The table holds calculated density and volume per atom for 13 crystals of the CsCl type. The method was PET-OMat-S, and the program was UPET 0.3.1.

| crystal | density (g/cm³) | volume per atom (Å³) |
|---|---|---|
| HfPt | 16.845 | 18.41 |
| ZnIr | 15.307 | 13.97 |
| PtMo | 15.070 | 16.03 |
| OsSi | 13.981 | 12.96 |
| ThPb | 11.898 | 30.65 |
| ThGa | 9.824 | 25.50 |
| LaHg | 9.422 | 29.92 |
| GdCd | 8.233 | 27.19 |
| LaCd | 6.836 | 30.52 |
| LaZn | 6.385 | 26.57 |
| AlIn | 5.176 | 22.75 |
| NaI | 3.706 | 33.58 |
| RbNa | 1.458 | 61.77 |

Sort the crystals by volume per atom. The density then mostly falls. So a larger volume per atom tends to mean a lower density. ThPb has a larger volume per atom than AlIn (30.65 Å³ against 22.75 Å³). Yet its density is higher: 11.898 g/cm³ against 5.176 g/cm³.

Compare HfPt and OsSi as well. The volume per atom is 18.41 Å³ for HfPt and 12.96 Å³ for OsSi. The larger volume per atom thus belongs to HfPt. Even so, the density of HfPt (16.845 g/cm³) is higher than that of OsSi (13.981 g/cm³). Consider the masses. The atoms in HfPt weigh 186.8 u on average, against 109.2 u in OsSi. That is why HfPt is the denser crystal even though its volume per atom is larger. Density is mean atomic mass over volume per atom.